## Computed work function and density of states near the Fermi level of films that contain nitrogen

Here 6 films that contain nitrogen are listed with work function and density of states near the Fermi level. These values were calculated in GPAW with MS2. The crystal structures had been relaxed beforehand with PBE.

```
crystal           crystal structure    film  work function (eV)  DOS within 0.2 eV of the Fermi level (states/eV per atom)
Hf2TiCN2(10-10)               P-3m1  11.0 Å                3.72                                                      0.320
TiN(110)                  rock salt   9.0 Å                3.04                                                      0.378
TaNb3V2N6(10-10)              P-62m   4.3 Å                3.84                                                      0.789
ZrTaCN(11-20)                   R3m   8.0 Å                3.34                                                      0.370
TiSiN2(11-20)                  R-3m   8.3 Å                4.27                                                      0.344
HfN(10-10)                NiAs type   8.2 Å                3.81                                                      0.343
```

No clear link between the work function and the density of states near the Fermi level appears in these data. For TaNb3V2N6(10-10) the work function is 3.84 eV, close to the 3.81 eV of HfN(10-10). The density of states near the Fermi level of TaNb3V2N6(10-10), 0.789 states/eV per atom, differs clearly from the 0.343 states/eV per atom of HfN(10-10). The work function ranges from 3.04 eV for TiN(110) to 4.27 eV for TiSiN2(11-20).